# Summary of band gap, effective electron mass and effective hole mass for crystals that contain tin

Calculations with r2SCAN+rVV10 in VASP 6.6.1 were carried out for 6 crystals that contain tin, and the resulting band gap, effective electron mass and effective hole mass are collected below. The geometries were taken from an earlier relaxation with PBE+D3(BJ).

```
crystal     structure  band gap (eV)  electron mass (mₑ)  hole mass (mₑ)
MgSn3O4          Pmm2           0.55               0.398            0.61
ZrSn4Se10       P-3m1           0.53               0.402            0.50
PtSnS4          P-3m1           0.79               0.410            1.35
GeSnSe2S2          Pm           0.49               0.412            0.56
ZrSn4Se2S8       P3m1           0.82               0.586            0.60
SnSb2O6            R3           1.61               1.182            2.48
```

A general tendency is seen: as the band gap becomes larger, the effective hole mass mostly becomes larger too. The tendency does not hold for ZrSn4Se10 compared with GeSnSe2S2. With band gap values of 0.53 eV and 0.49 eV, their effective hole masses are 0.50 mₑ and 0.56 mₑ, so the effective hole mass of ZrSn4Se10 is smaller. Averaged over the 3 crystals that contain selenium, the band gap is 0.61 eV. For the remaining crystals the average is 0.98 eV.